Crystals that contain magnesium, calculated elastic constant C11, elastic constant C44, formation energy and Young's modulus

The table lists 13 crystals that contain magnesium with their elastic constant C11, elastic constant C44, formation energy and Young's modulus, calculated with r2SCAN in VASP.

```
crystal            structure  C11 (GPa)  C44 (GPa)  formation energy (eV/atom)  Young's modulus (GPa)
CsMgBi                P4/nmm       43.3       6.54                     −0.6300                     27
MgHgSe2                P-4m2       76.8      23.16                     −0.8451                     42
Mg2InAgSe4             I-42m       63.9      22.57                     −0.9976                     42
MgHgS2                 P-4m2       91.3      25.50                     −0.9179                     48
MgSnPbTe3               P3m1       74.5      30.85                     −0.5613                     62
MgBe3Te4               P-43m       81.4      35.12                     −0.5467                     73
MgSiAs2                I-42d      106.8      47.83                     −0.4249                     84
MgSnPbS3                P3m1       99.9      43.82                     −0.8517                     84
MgSiP2                 I-42d      130.7      57.47                     −0.5264                     99
MgAlAg2              Heusler      113.1      67.21                     −0.1661                    100
RbMgF3      cubic perovskite      138.7      55.74                     −3.5726                    126
MgF2                  rutile      150.1      58.81                     −3.8776                    146
Mg2C            antifluorite      303.6      61.89                      0.1063                    207
```

Crystals with a higher Young's modulus mostly have a higher elastic constant C11 as well. Against the tendency, the elastic constant C11 of MgSnPbTe3 is lower than that of MgHgSe2 (74.5 GPa against 76.8 GPa), although MgSnPbTe3 has the higher Young's modulus (62 GPa against 42 GPa).